CP2K 2026.2 calculations with LDA gave the band gap and electron affinity of the 9 films that contain gallium in the table. All crystal structures had been relaxed with PBEsol before these calculations.

| crystal | crystal structure | film | band gap (eV) | electron affinity (eV) |
|---|---|---|---|---|
| VGaC2(11-20) | P6_3mc | 4.9 Å | 0.3 | 4.44 |
| GaInP2(100) | Pmn2_1 | 4.0 Å | 1.9 | 3.97 |
| Ga3AlAs4(11-20) | R3m | 4.0 Å | 1.6 | 3.78 |
| GaP(110) | zinc blende | 15.4 Å | 1.0 | 4.43 |
| Al2GaAs3(100) | I-4m2 | 10.0 Å | 0.7 | 4.51 |
| Al4GaP5(100) | Imm2 | 5.8 Å | 0.3 | 5.36 |
| AlGa2As3(11-20) | P3m1 | 6.0 Å | 0.2 | 4.97 |
| Ga3Bi2P(100) | Imm2 | 4.2 Å | 1.0 | 3.93 |
| GaAs(10-10) | wurtzite | 10.4 Å | 0.9 | 4.07 |

The largest electron affinity belongs to Al4GaP5(100), at 5.36 eV, and the smallest electron affinity to Ga3AlAs4(11-20), at 3.78 eV. Crystals with a larger band gap tend to have a smaller electron affinity. Not every pair fits. Although the band gap of GaInP2(100) is larger than that of Ga3AlAs4(11-20) (1.9 eV, 1.6 eV), its electron affinity, 3.97 eV, is larger than the 3.78 eV of Ga3AlAs4(11-20). Crystals that contain aluminium (4 in the table) average 4.66 eV in electron affinity, while the others average 4.17 eV.